## The band gap and lattice parameter a of crystals of space group P2 that contain selenium

The values in the table below are the band gap and lattice parameter a of 8 crystals of space group P2 that contain selenium, calculated with PBE using VASP 6.6.1.

| crystal | band gap (eV) | a (Å) |
|---|---|---|
| SiSnSe4 | 0.9 | 7.45 |
| HfSiGeSe6 | 0.7 | 6.94 |
| ZrHfGe2Se8 | 0.6 | 6.61 |
| TiSiSe4 | 0.5 | 7.13 |
| Te5Se | 0.3 | 5.81 |
| TaVTe4Se4 | 0.0 | 6.25 |
| AlCuMo2Se8 | 0.0 | 5.59 |
| HfTi2VSe8 | 0.0 | 6.57 |

The 3 crystals that contain silicon have a mean band gap of 0.7 eV, while the others average 0.2 eV. The band gap and the lattice parameter a broadly go together here, so that a larger band gap usually comes with a larger lattice parameter a. An example that does not follow the pattern is Te5Se, whose band gap of 0.3 eV exceeds the 0.0 eV of HfTi2VSe8, while the lattice parameter a of Te5Se (5.81 Å) is smaller than that of HfTi2VSe8 (6.57 Å).